# Point defects in crystals that contain nickel, density of states near the Fermi level and maximum atomic spin moment

I ran AM05 calculations in VASP for 8 point defects in crystals that contain nickel, and the table collects their density of states near the Fermi level and maximum atomic spin moment. I used structures that had already been relaxed with PBE.

| crystal | crystal structure | defect | DOS within 0.4 eV of the Fermi level (states/eV per atom) | max. spin moment of an atom (μB) |
|---|---|---|---|---|
| Co2NiRh | Pmm2 | 25% Ru | 1.38 | 1.74 |
| NiRu3 | P-6m2 | Mn-doped, +1% biaxial strain in the (0001) plane, cell of 36 atoms | 1.07 | 2.80 |
| CoNiCu2 | Cm | 25% Pt | 1.03 | 1.69 |
| Fe2Ni2PdPt3 | Cmmm | 16.7% Au | 1.02 | 3.17 |
| Fe2CoNi3Pt2 | C2/m | 25% Zn | 0.98 | 2.91 |
| Fe3CoNiPd | Amm2 | 25% Pt | 0.97 | 2.80 |
| Fe2Ni2CuAu | Pm | 25% Zn | 0.88 | 2.64 |
| CoNiGe2 | Pmc2_1 | 25% Fe, +2% biaxial strain in the (100) plane | 0.50 | 0.99 |

Of all entries, Fe2Ni2PdPt3 with 16.7% Au has the largest maximum atomic spin moment, at 3.17 μB, and CoNiGe2 with 25% Fe has the smallest, at 0.99 μB. Knowing the maximum atomic spin moment of a crystal here tells you little about its density of states near the Fermi level. For the crystals that contain iron, 4 in all, the maximum atomic spin moment averages 2.88 μB. For the remaining ones it averages 1.80 μB.